Density, mean nearest-neighbour distance and shear modulus computed for a set of crystals of space group R-3m

For 12 crystals of space group R-3m, the density, mean nearest-neighbour distance and shear modulus were calculated with SevenNet-l3i5 using SevenNet 0.13.0, and the results are given below. The column for mean atomic mass was derived from the chemical formula, not calculated.

| crystal | density (g/cm³) | mean nearest-neighbour distance (Å) | shear modulus (GPa) | mean atomic mass (u) |
|---|---|---|---|---|
| Ge3Sn3N8 | 6.8 | 2.007 | 102.8 | 49 |
| NiO | 6.6 | 2.112 | 81.7 | 37 |
| Y4AlN5 | 5.5 | 2.369 | 76.0 | 45 |
| Nb2CO | 7.7 | 2.219 | 29.1 | 53 |
| LiScF4 | 3.1 | 2.125 | 29.1 | 21 |
| LaTaTe2O2 | 8.1 | 2.635 | 28.9 | 101 |
| LaY2H6F3 | 3.5 | 2.185 | 26.9 | 32 |
| Pb2SeS | 7.6 | 3.039 | 22.9 | 131 |
| Gd2TeSe | 7.8 | 2.974 | 21.9 | 130 |
| CdSnAs2 | 6.7 | 2.860 | 20.0 | 95 |
| GaPd3BiS2 | 8.2 | 2.526 | 16.9 | 95 |
| Cd2AuPtGe2 | 9.6 | 2.709 | 7.4 | 127 |

At 102.8 GPa, Ge3Sn3N8 showed the highest shear modulus of the table. Cd2AuPtGe2 showed the lowest shear modulus, at 7.4 GPa. Crystals with a larger mean nearest-neighbour distance mostly had a lower shear modulus. One exception was Pb2SeS: its mean nearest-neighbour distance was larger than that of GaPd3BiS2 (3.039 Å against 2.526 Å), yet its shear modulus was higher (22.9 GPa against 16.9 GPa).